Computed outward shift of the neighbours, gap between filled and empty levels and maximum shift of a host atom for point defects in crystals that contain zinc

The following table gives the outward shift of the neighbours, gap between filled and empty levels and maximum shift of a host atom of 10 point defects in crystals that contain zinc, as calculated with PBEsol in the unnamed code.

```
crystal      crystal structure                                             defect  mean outward shift of neighbours (Å)  gap between filled and empty levels (eV)  max. shift of a host atom (Å)
MgZn5Cd2O8                P3m1  Zn-on-Cd antisite (site 2 of 2), cell of 48 atoms                                  -0.2                                      0.04                           0.30
Zn3Hg2S5                   R3m          S vacancy (site 3 of 5), cell of 29 atoms                                  -0.2                                      0.56                           0.68
ZnTe               zinc blende                       Te vacancy, cell of 31 atoms                                  -0.1                                      1.52                           1.07
Zn2SeS                    P3m1         Zn vacancy (site 4 of 6), cell of 47 atoms                                  -0.1                                      0.00                           0.25
MgZn4O5                    I-4                Mg-on-Zn antisite, cell of 40 atoms                                   0.0                                      1.23                           0.02
KLaZnH6                   P3m1          H vacancy (site 2 of 2), cell of 53 atoms                                   0.1                                      0.00                           0.09
ZnGa2O4                 spinel                       Zn vacancy, cell of 27 atoms                                   0.1                                      0.00                           0.11
InGaZnO4                  Imma                In-on-Ga antisite, cell of 28 atoms                                   0.1                                      1.64                           0.16
ZnBe2Cd3Te6                 P1  Zn-on-Be antisite (site 2 of 2), cell of 36 atoms                                   0.2                                      1.32                           0.16
SrZnSbF                 P4/nmm                       Sr vacancy, cell of 31 atoms                                   0.3                                      0.00                           0.26
```

No clear relation between the gap between filled and empty levels and the maximum shift of a host atom was evident in this table.